Here are density, band gap and mean nearest-neighbour distance for 9 crystals that contain indium. The calculations used r2SCAN and were carried out in the unnamed code. The column of mean atomic mass comes from the chemical formula alone.

| crystal | structure | mean atomic mass (u) | density (g/cm³) | band gap (eV) | mean nearest-neighbour distance (Å) |
|---|---|---|---|---|---|
| TiNbInC | P6_3mc | 67 | 7.25 | 0.0 | 2.3611 |
| InAg7 | Fm-3m | 109 | 10.15 | 0.0 | 2.9306 |
| In5Sb2P3 | R3m | 91 | 5.15 | 0.0 | 2.6262 |
| GaIn2As2P | Cm | 80 | 5.20 | 0.6 | 2.4645 |
| In2HgTe4 | I-4 | 134 | 6.15 | 1.0 | 2.8236 |
| AlInAs2 | Pmn2_1 | 73 | 4.75 | 1.1 | 2.4951 |
| Al2InAs2P | I-4m2 | 58 | 4.08 | 1.7 | 2.4599 |
| YIn3O6 | Pc | 53 | 6.90 | 2.5 | 2.1535 |
| Al3InN4 | Cm | 31 | 4.50 | 2.7 | 1.9172 |

The mean nearest-neighbour distance ranges from 1.9172 Å for Al3InN4 to 2.9306 Å for InAg7. A higher mean atomic mass tends to go with a larger mean nearest-neighbour distance. Compare TiNbInC with Al2InAs2P. The mean atomic mass of TiNbInC, 67 u, is higher than the 58 u of Al2InAs2P. The mean nearest-neighbour distance of TiNbInC, 2.3611 Å, is smaller than the 2.4599 Å of Al2InAs2P. This goes against the tendency.